**Calculated lattice parameter c, volume per atom and shear modulus of crystals of space group R-3 that contain oxygen**

For 10 crystals of space group R-3 that contain oxygen, the lattice parameter c, volume per atom and shear modulus were calculated with MACE-MPA-0+D3(BJ) using MACE 0.3.16, and the results are collected in the following table. Whether all of these crystals can be prepared is not something calculations of this kind can show. Some of them have so far been described only in theory.

```
crystal        c (Å)  volume per atom (Å³)  shear modulus (GPa)
NaLiN2O6       16.12                 11.20                   21
NaNbO3         15.63                 13.01                   39
Sc2GaInO6      14.94                 12.22                   67
Li2NbBiO6      14.48                 11.61                   69
AlInO3         14.09                 10.62                   91
La2TiPbO6      13.87                 14.91                   37
La2ScAlO6      13.39                 12.00                   79
Li2TaAsO6      13.27                  9.78                  110
Sc2AlGaO6      13.01                 10.19                   84
Ba6Na2TaBiO12  12.07                 17.14                   40
```

The highest shear modulus in the table belongs to Li2TaAsO6 (110 GPa), while NaLiN2O6 has the lowest (21 GPa). A higher shear modulus usually goes together with a smaller volume per atom in this table. Not every pair follows this rule. With 67 GPa against 21 GPa, Sc2GaInO6 has a higher shear modulus than NaLiN2O6, but its volume per atom is larger: 12.22 Å³ compared with 11.20 Å³. If the table is divided into the 3 crystals that contain sodium and the others, the mean shear modulus of the two groups is 33 GPa and 77 GPa respectively.